Fermi velocity and net spin moment per atom in crystals that contain cobalt

The table lists the Fermi velocity and net spin moment per atom of 15 crystals that contain cobalt. All values were calculated with PBE in SIESTA.

<table>
<tr><th>crystal</th><th>mean Fermi velocity (×10⁵ m/s)</th><th>net moment per atom (μB)</th></tr>
<tr><td>MnCoRuSi (F-43m)</td><td>1.71</td><td>1.0</td></tr>
<tr><td>MnAl2Co (P4/mmm)</td><td>4.16</td><td>0.6</td></tr>
<tr><td>Co3Cu (R-3m)</td><td>3.02</td><td>1.2</td></tr>
<tr><td>MnFe2Co (P2/m)</td><td>2.29</td><td>2.1</td></tr>
<tr><td>CoNi2Pt (Pmm2)</td><td>2.14</td><td>0.9</td></tr>
<tr><td>CrCoIrPb (F-43m)</td><td>2.14</td><td>1.0</td></tr>
<tr><td>Co2NiIr (Pmmm)</td><td>2.43</td><td>1.1</td></tr>
<tr><td>Co2NiPd (Cmmm)</td><td>2.98</td><td>1.2</td></tr>
<tr><td>Co2SO (R-3m)</td><td>0.96</td><td>0.0</td></tr>
<tr><td>CoNi2Pd (F-43m)</td><td>2.19</td><td>0.9</td></tr>
<tr><td>CoRu (CsCl type)</td><td>3.12</td><td>0.9</td></tr>
<tr><td>CoCu3 (P-6m2)</td><td>4.36</td><td>0.4</td></tr>
<tr><td>CoAg3 (R-3m)</td><td>4.27</td><td>0.4</td></tr>
<tr><td>Fe2CoPd (I4/mmm)</td><td>3.22</td><td>1.9</td></tr>
<tr><td>Co2NiRh (P3m1)</td><td>2.96</td><td>1.2</td></tr>
</table>

The net spin moment per atom does not predict the Fermi velocity here. No clear tendency is visible. MnFe2Co has the largest net spin moment per atom in the table, 2.1 μB. Co2SO has the smallest net spin moment per atom, 0.0 μB.